### Calculated values of density of states near the Fermi level and outward shift of the neighbours, point defects in crystals that contain palladium

This table collects calculated density of states near the Fermi level and outward shift of the neighbours for 11 point defects in crystals that contain palladium. The calculations used LDA and were carried out in VASP.

\begin{tabular}{lrrrr}
\hline
crystal & crystal structure & defect & DOS within 0.4 eV of the Fermi level (states/eV per atom) & mean outward shift of neighbours (Å) \\
\hline
PdPTe & Cm & Te-on-Pd antisite, cell of 24 atoms & 0.39 & 0.3 \\
TiMnPd2Sb2 & R3m & Pd-on-Ti antisite, cell of 24 atoms & 0.41 & 0.1 \\
HgPd2Sb & Heusler & Sb vacancy, cell of 31 atoms & 0.39 & 0.1 \\
Al3NiPd & P3m1 & Al-on-Pd antisite, cell of 30 atoms & 0.22 & 0.0 \\
PdTeSe & P3m1 & Pd-on-Se antisite, cell of 27 atoms & 0.41 & 0.0 \\
TiPd2PtSi4 & Pm & Pd-on-Ti antisite, cell of 32 atoms & 0.38 & 0.0 \\
PdPtSi2 & Pmn2\_1 & Si-on-Pt antisite, +1.6\% biaxial strain in the (001) plane, cell of 32 atoms & 0.29 & 0.0 \\
LaGa3Pd & I-4m2 & La vacancy, cell of 24 atoms & 0.48 & 0.0 \\
Cu7Pd & Pmmm & Cu vacancy (site 1 of 4), cell of 31 atoms & 0.32 & 0.0 \\
ZnPd & R-3m & Zn vacancy, cell of 31 atoms & 0.39 & 0.0 \\
SrPd5 & P6/mmm & Pd vacancy (6-fold site), cell of 35 atoms & 0.82 & -0.1 \\
\hline
\end{tabular}

The largest and smallest values of density of states near the Fermi level are found for the Pd vacancy in SrPd5 (0.82 states/eV per atom) and the Al-on-Pd antisite in Al3NiPd (0.22 states/eV per atom) respectively. Knowing the outward shift of the neighbours of a crystal here says little about its density of states near the Fermi level.